For 18 crystals of space group P4/mmm, the formation energy and Fermi velocity were calculated with r2SCAN+rVV10 in VASP. The values are given below.

| crystal | formation energy (eV/atom) | mean Fermi velocity (×10⁵ m/s) |
|---|---|---|
| ScAlAs2 | -0.8645 | 6.5 |
| AlCu | -0.1696 | 9.0 |
| NbCo2Pt | -0.2758 | 3.7 |
| TiTaSi2 | -0.2846 | 4.6 |
| HfNbC2 | -0.9563 | 7.6 |
| Cd2TeSe | -0.4797 | 4.5 |
| HfSiN2 | -0.7212 | 7.7 |
| TiTaRu2 | -0.6060 | 3.4 |
| NiMo | 0.0585 | 4.0 |
| NbWMo2 | -0.0800 | 7.6 |
| NbCo2Ni | -0.0901 | 3.6 |
| HfTaSi2 | -0.3156 | 5.4 |
| NbCo2Ru | -0.0086 | 3.5 |
| BiSb | 0.0878 | 14.5 |
| CuAu | -0.0636 | 11.7 |
| ZrTaSi2 | -0.3862 | 5.0 |
| TaAu3 | -0.0818 | 6.9 |
| NbVMo2 | -0.0713 | 6.8 |

In this set, the Fermi velocity and the formation energy appear unrelated. The highest formation energy in the table is found for BiSb (0.0878 eV/atom), the lowest for HfNbC2 (-0.9563 eV/atom).

A clear difference in the formation energy (-0.7212 eV/atom against -0.0800 eV/atom) is found between HfSiN2 and NbWMo2, despite almost equal Fermi velocities (7.7 ×10⁵ m/s against 7.6 ×10⁵ m/s). A mean formation energy of -0.6644 eV/atom is found for the 3 crystals that contain hafnium, against -0.2210 eV/atom for the rest.